# Table of minimum optical phonon frequency and birefringence for crystals that contain potassium

The table lists the minimum optical phonon frequency and birefringence of 10 crystals that contain potassium. All values were calculated with PBEsol in the unnamed plane-wave code.

| crystal | min. optical phonon at Γ (cm⁻¹) | birefringence, extraordinary less ordinary index |
|---|---|---|
| K3TaO8 (I-42m) | 27 | 0.011 |
| KTaO3 (cubic perovskite) | 50 | 0.000 |
| K2TaBiO6 (Fm-3m) | 68 | 0.000 |
| KBe2BO3F2 (R32) | 77 | -0.091 |
| KMg2InS4 (I-42m) | 84 | -0.048 |
| KLiSe (P4/nmm) | 91 | -0.052 |
| KTaO3 (R-3) | 95 | -0.275 |
| KLuS2 (R-3m) | 100 | -0.316 |
| K2MgH4 (I4/mmm) | 112 | -0.032 |
| CsKNb2O6 (R3m) | 140 | -0.148 |

The minimum optical phonon frequency and the birefringence tend to move in opposite directions. A higher minimum optical phonon frequency usually comes with a lower birefringence. Compare K2MgH4 and KBe2BO3F2. The minimum optical phonon frequency of K2MgH4 is higher: 112 cm⁻¹ against 77 cm⁻¹. But its birefringence is higher: -0.032 against -0.091. The mean minimum optical phonon frequency is 60 cm⁻¹ for the 4 crystals that contain tantalum, and 101 cm⁻¹ for the rest. The minimum optical phonon frequency is highest for CsKNb2O6, 140 cm⁻¹, and lowest for K3TaO8, 27 cm⁻¹.